Data on minimum direct gaps for crystals that contain oxygen

This table contains calculated minimum direct gaps for 18 crystals that contain oxygen. Method: rev-vdW-DF2. Program: CP2K 2026.2. The mean atomic mass derives from the composition alone and was not part of the calculations.

```
crystal               minimum direct gap (eV)  mean atomic mass (u)
Li2NiO2 (Immm)                          1.054                  20.9
FeO4 (C2/c)                             0.882                  24.0
TiGeO4 (I-4m2)                          2.556                  30.7
Na2TeO3 (Pma2)                          3.109                  36.9
BaTiO3 (Amm2)                           2.676                  46.6
Cu2O (Pn-3m)                            0.440                  47.7
SnO2 (P4_2/mnm)                         0.381                  50.2
SnO2 (I4_1/amd)                         1.237                  50.2
LaZrNO2 (I2_12_12_1)                    2.485                  55.2
Na2HgO2 (I4/mmm)                        1.819                  55.7
TaNbAg2O6 (R3)                          1.944                  58.6
LiTlO2 (I4_1/amd)                       1.143                  60.8
SrHfO3 (Imma)                           4.103                  62.8
Ag2TeO3 (Pma2)                          1.748                  65.2
CdSn3O4 (P4mm)                          1.443                  66.6
Ba2HfO4 (I4/mmm)                        3.585                  73.9
BaO (P6_3/mmc)                          2.210                  76.7
BaCdTeO (Cmcm)                          0.772                  98.3
```

SnO2 (P4_2/mnm) has the smallest minimum direct gap in the table, at 0.381 eV. The largest minimum direct gap, 4.103 eV, is found for SrHfO3. Sorting the entries by mean atomic mass does not bring the minimum direct gap into any clear order. Averaged over the 3 crystals that contain tin, the minimum direct gap is 1.020 eV. Over the others it is 2.035 eV.